Calculated maximum atomic spin moment and gap between filled and empty levels of point defects in crystals that contain nitrogen

Calculations with r2SCAN+rVV10 in VASP gave the maximum atomic spin moment and gap between filled and empty levels shown below for 8 point defects in crystals that contain nitrogen. The crystal structures were relaxed beforehand with a different method, r2SCAN.

| crystal | crystal structure | defect | max. spin moment of an atom (μB) | gap between filled and empty levels (eV) |
|---|---|---|---|---|
| SiGe5N8 | Pm | Ge vacancy (site 3 of 5), cell of 27 atoms | 0.65 | 0.476 |
| AlGaB2N4 | Amm2 | N vacancy (next to 2 B), cell of 31 atoms | 0.17 | 0.770 |
| AlN | wurtzite | Ge-doped, cell of 48 atoms | 0.31 | 0.000 |
| ScAlN2 | R-3m | Hg-doped, cell of 32 atoms | 0.14 | 0.000 |
| ZnGeN2 | R-3m | Ge vacancy, cell of 27 atoms | 0.30 | 0.000 |
| Si3GeSn2N8 | Pm | H interstitial, cell of 29 atoms | 0.16 | 0.268 |
| AlIn2N3 | P3m1 | In vacancy (site 3 of 4), cell of 35 atoms | 0.63 | 0.071 |
| Zr3Si3N8 | R3 | Ge-doped, cell of 28 atoms | 0.11 | 0.272 |

The maximum atomic spin moment is largest for the Ge vacancy in SiGe5N8, at 0.65 μB, and smallest for Ge-doped Zr3Si3N8, at 0.11 μB. No clear relation between the maximum atomic spin moment and the gap between filled and empty levels is apparent in these data.